Computed lattice parameter a and density for crystals of space group P6_3/mmc that contain tellurium

Calculated with r2SCAN+D3(BJ) in VASP, the lattice parameter a and density of 9 crystals of space group P6_3/mmc that contain tellurium are collected in the table below. Mean atomic masses in the table follow directly from the formulas and are not results of the calculations.

```
crystal,mean atomic mass (u),a (Å),density (g/cm³)
HfTe2,145,3.89,7.76
NbTe2,116,3.68,7.11
VTe2,102,3.60,6.55
TiTe2,101,3.75,6.03
LaTe2,131,4.85,5.79
InTe,121,4.31,5.58
AsTe,101,4.94,5.44
GaTe,99,4.07,5.39
Mg2SbTe2,85,4.44,5.06
```

The lattice parameter a ranges from 3.60 Å for VTe2 to 4.94 Å for AsTe. In general, a larger lattice parameter a goes with a lower density in this table. Compare LaTe2 and GaTe. Although the lattice parameter a of LaTe2 is larger (4.85 Å against 4.07 Å), its density (5.79 g/cm³) is higher than the 5.39 g/cm³ of GaTe. Another exception is HfTe2 compared with VTe2. Although the lattice parameter a of HfTe2 is larger (3.89 Å versus 3.60 Å), its density (7.76 g/cm³) is higher than that of VTe2 (6.55 g/cm³).